### Results for crystals that contain yttrium: isotopically pure lattice thermal conductivity at 300 K, Poisson's ratio and shear modulus

Using UPET at the PET-OMAD-S level, I obtained the isotopically pure lattice thermal conductivity at 300 K, Poisson's ratio and shear modulus of 16 crystals that contain yttrium, as listed below.

```
crystal	structure	lattice thermal conductivity at 300 K, single isotopes (W/(m K))	Poisson's ratio	shear modulus (GPa)
YTlTe2	R-3m	1.1	0.2594	20.2
YTlSe2	R-3m	1.2	0.2682	23.2
CsYSe2	R-3m	2.6	0.2407	23.5
KYS2	R-3m	4.7	0.2309	28.9
YAgO2	P6_3/mmc	13.5	0.3252	45.0
Y2O3	P-3m1	4.8	0.3519	48.5
YPtSb	half-Heusler	6.4	0.2853	52.4
YNiSb	half-Heusler	8.5	0.2496	58.0
YPO4	I4_1/amd	15.3	0.3015	65.3
YTaO4	C2/c	5.1	0.2928	76.5
YScIn2N4	P2/m	7.2	0.2759	92.9
Y2Sc2InN5	C2/m	6.0	0.2316	111.9
YSc2InN4	R-3m	9.4	0.2357	113.7
YScAl2N4	P2/m	8.1	0.2524	117.0
YScAl2N4	R-3m	9.0	0.2451	125.2
YScN2	Pmmn	10.0	0.1939	134.8
```

In this table YPO4 has the highest isotopically pure lattice thermal conductivity at 300 K, 15.3 W/(m K), and YTlTe2 the lowest, 1.1 W/(m K). In most cases, the crystal with the higher shear modulus also has the higher isotopically pure lattice thermal conductivity at 300 K. One counterexample is Y2Sc2InN5 compared with YAgO2. Its shear modulus is higher (111.9 GPa versus 45.0 GPa), while its isotopically pure lattice thermal conductivity at 300 K is lower (6.0 W/(m K) versus 13.5 W/(m K)). I average the isotopically pure lattice thermal conductivity at 300 K separately: 9.7 W/(m K) for the 4 crystals that contain oxygen, and 6.2 W/(m K) for the rest.